Band gaps computed for crystals that contain tellurium

This table lists the band gaps of 9 crystals that contain tellurium, calculated with evGW@r2SCAN in VASP. The geometries used here were obtained from an earlier relaxation with HSE06. The mean atomic mass is not a calculated result. It follows directly from the chemical formula.

\begin{tabular}{lrrr}
\hline
crystal & structure & mean atomic mass (u) & band gap (eV) \\
\hline
GaCuTe2 & I-42d & 97.12 & 1.181 \\
GeTe2 & P4\_12\_12 & 109.28 & 1.289 \\
Cd4Te2SeS & Cm & 101.98 & 1.438 \\
Cd4TeSeS2 & Cm & 90.04 & 1.564 \\
AlCdAgTe3 & Cm & 105.01 & 1.611 \\
Mg4Te3S & Cm & 64.01 & 3.604 \\
Mg2TeS & Cm & 52.07 & 3.789 \\
Mg4TeS3 & Cm & 40.12 & 3.937 \\
MgTe & wurtzite & 75.95 & 4.277 \\
\hline
\end{tabular}

Values of the band gap lie between 1.181 eV, for GaCuTe2, and 4.277 eV, for MgTe. As a tendency, the band gap is smaller for crystals whose mean atomic mass is higher. The tendency does not hold for AlCdAgTe3 and GaCuTe2. Although the mean atomic mass of AlCdAgTe3 is higher (105.01 u compared with 97.12 u), its band gap, 1.611 eV, is larger than that of GaCuTe2, 1.181 eV. Averaged over the 4 crystals that contain magnesium, the band gap is 3.902 eV, while the remaining crystals average 1.417 eV.